Films that contain scandium and their surface energy and density of states near the Fermi level

Listed here are 12 films that contain scandium together with their surface energy and density of states near the Fermi level, each value having been calculated at the PBEsol level in VASP.

```
crystal         crystal structure    film  surface energy (J/m²)  DOS within 0.2 eV of the Fermi level (states/eV per atom)
ScB12(001)                  Fm-3m   3.7 Å                    3.9                                                      0.393
ScVB2(010)                 P2_1/m   6.1 Å                    2.9                                                      0.721
Sc2CO(10-10)                 R-3m   5.6 Å                    2.8                                                      0.482
ScRu(110)               CsCl type   9.0 Å                    2.1                                                      0.982
ScZnPd(100)                  Cmcm   8.5 Å                    1.6                                                      0.739
ScH2(110)                fluorite   8.4 Å                    1.4                                                      0.279
MgSc2V2Cd(100)               Cmmm   7.6 Å                    1.4                                                      1.327
ScN(001)                rock salt  20.1 Å                    1.3                                                      0.021
Sc2ZnPt(110)              Heusler   4.6 Å                    1.3                                                      1.109
ScCd(110)               CsCl type   9.9 Å                    1.3                                                      1.426
ScGe(010)                    Cmcm  10.0 Å                    1.1                                                      0.550
Li2ScAg2(110)                C2/m   6.9 Å                    1.0                                                      0.709
```

In these data the density of states near the Fermi level shows no consistent dependence on the surface energy. Among the crystals in the table, ScB12(001) has the highest surface energy, at 3.9 J/m², while Li2ScAg2(110) has the lowest, at 1.0 J/m².